**Calculated density and volume per atom of crystals of three elements**

We calculated the density and volume per atom of 16 crystals of three elements. The method was PBE, and the program was VASP 6.6.1. Unlike the other columns, the mean atomic mass follows directly from the formula.

| crystal | density (g/cm³) | mean atomic mass (u) | volume per atom (Å³) |
|---|---|---|---|
| MnCr2O4 (spinel) | 4.89 | 31.85 | 10.8 |
| YCoO3 (P4mm) | 5.88 | 39.17 | 11.1 |
| Mg4Cd3O7 (R-3m) | 5.72 | 39.03 | 11.3 |
| TaSi3C4 (P3m1) | 5.68 | 39.16 | 11.5 |
| Ni3IrSi2 (P-3m1) | 10.07 | 70.74 | 11.7 |
| Mg3Zn5O8 (Cm) | 4.25 | 32.99 | 12.9 |
| NiRuSi2 (Pmc2_1) | 6.92 | 53.98 | 13.0 |
| MnFe2Pt9 (P4/mmm) | 17.73 | 160.20 | 15.0 |
| La2Ni5Cu5 (Amm2) | 8.17 | 74.08 | 15.1 |
| Nb3V3As2 (R32) | 7.94 | 72.67 | 15.2 |
| La2PtO4 (I4/mmm) | 8.25 | 76.70 | 15.4 |
| TiVO4 (P2_1/m) | 2.74 | 27.13 | 16.4 |
| La3LuO6 (R-3) | 6.61 | 68.77 | 17.3 |
| CaZn3Pd2 (Cmmm) | 6.95 | 74.84 | 17.9 |
| RbClO4 (F-43m) | 2.58 | 30.82 | 19.8 |
| CuInS2 (P3m1) | 4.59 | 60.62 | 22.0 |

The mean atomic mass does not follow the volume per atom in any clear way here. The volume per atom is largest for CuInS2 (22.0 Å³) and smallest for MnCr2O4 (10.8 Å³).

Volumes from PBE are usually slightly too large. The densities are then slightly too low.